We calculated maximum atomic spin moment, maximum gap near the Fermi level, change in volume per atom and distance to the site's neighbours for 8 point defects in crystals that contain antimony with r2SCAN+D3(BJ), using VASP, and put the results in the table below.

| crystal | crystal structure | defect | max. spin moment of an atom (μB) | max. gap near the Fermi level (eV) | change in volume (%) | mean distance to neighbours (Å) |
|---|---|---|---|---|---|---|
| SbI3Cl8 | P-1 | 16.7% Se | 0.206 | 0.5 | 0.63 | 2.483 |
| Sb2Se3 | Pnma | Ti-doped, cell of 40 atoms | 0.866 | 0.4 | −1.84 | 2.637 |
| Sb2Te2Se | R3m | Ti-doped, cell of 35 atoms | 0.831 | 0.4 | −1.24 | 2.761 |
| BiSbTeSe2 | R3m | 25% Ti | 0.847 | 0.6 | −2.21 | 2.766 |
| SbBr3 | R-3 | Sn-doped, cell of 32 atoms | 0.288 | 1.7 | −2.29 | 2.811 |
| SbI3 | R-3 | Te-doped, cell of 32 atoms | 0.426 | 1.8 | −0.82 | 2.960 |
| SbSeI | Pnma | 8.33% Te | 0.389 | 1.1 | −0.19 | 2.961 |
| SbSI | Pnma | Te-doped, cell of 24 atoms | 0.430 | 1.0 | −0.55 | 2.996 |

In most cases, a crystal with a larger maximum gap near the Fermi level also has a larger distance to the site's neighbours. One exception is Sn-doped SbBr3 against Te-doped SbSI: Sn-doped SbBr3 has the larger maximum gap near the Fermi level (1.7 eV versus 1.0 eV), but its distance to the site's neighbours is smaller, 2.811 Å versus 2.996 Å. Te-doped SbSI has the largest distance to the site's neighbours here, 2.996 Å. At the other end is SbI3Cl8 with 16.7% Se, with 2.483 Å.